The table below lists longitudinal speed of sound, onset of strong absorption and Poisson's ratio for 10 crystals that contain aluminium, all calculated at the PBEsol level with VASP 6.6.1.

| crystal | longitudinal speed of sound (km/s) | onset of absorption above 10 per μm (eV) | Poisson's ratio |
|---|---|---|---|
| AlN (wurtzite) | 10.55 | 5.5 | 0.25 |
| LaAlO3 (R-3c) | 6.56 | 4.9 | 0.35 |
| YAlO3 (cubic perovskite) | 8.69 | 4.6 | 0.22 |
| TaAlPb2O6 (P4/mmm) | 5.87 | 3.3 | 0.26 |
| ScAl2Ag3O6 (C2/m) | 6.14 | 2.8 | 0.34 |
| Sc2AlAg3O6 (C2/m) | 5.95 | 2.7 | 0.36 |
| AlGaTeS2 (Pmm2) | 3.78 | 2.6 | 0.21 |
| AlCuS2 (Pmn2_1) | 5.94 | 2.4 | 0.33 |
| AlGa2Ag3S6 (P31c) | 4.88 | 2.1 | 0.35 |
| AlGa2Ag3S6 (P31m) | 4.87 | 2.0 | 0.34 |

For onset of strong absorption, the range runs from 2.0 eV for AlGa2Ag3S6 (P31m) up to 5.5 eV for AlN. Where the onset of strong absorption is higher, the longitudinal speed of sound is usually higher too. For TaAlPb2O6 and Sc2AlAg3O6, things go the other way: TaAlPb2O6 leads in onset of strong absorption with 3.3 eV against 2.7 eV, but its longitudinal speed of sound is lower, at 5.87 km/s compared with 5.95 km/s. Another exception concerns AlGaTeS2 and AlGa2Ag3S6 (P31c). With 2.6 eV against 2.1 eV, AlGaTeS2 has the higher onset of strong absorption of the two, but its longitudinal speed of sound (3.78 km/s) is lower than that of AlGa2Ag3S6 (P31c) (4.88 km/s). On average, the onset of strong absorption comes to 2.3 eV for the 4 crystals that contain sulfur, against 4.0 eV for the rest.